**Computed band gap and mean nearest-neighbour distance of sheets that contain oxygen**

The following table covers 10 sheets that contain oxygen and gives their band gap and mean nearest-neighbour distance as calculated with PBE+D3(BJ) in VASP 6.6.1.

| crystal | form | band gap (eV) | mean nearest-neighbour distance (Å) |
|---|---|---|---|
| TaVO5 | single layer | 1.90 | 1.794 |
| ScGaO3 | 4 layers | 0.00 | 1.917 |
| VMn3O8 | 2 layers | 0.00 | 1.919 |
| ZnSnO2 | single layer | 1.97 | 2.074 |
| RuCl2O | 2 layers | 0.00 | 2.113 |
| SnO2 | single layer | 2.63 | 2.119 |
| VBrClO | 2 layers | 0.00 | 2.134 |
| LuScBr2O2 | 2 layers | 2.78 | 2.434 |
| Tl2O | 2 layers | 0.97 | 2.557 |
| NdIO | single layer | 0.00 | 2.686 |

We see no clear trend linking the mean nearest-neighbour distance to the band gap in these data.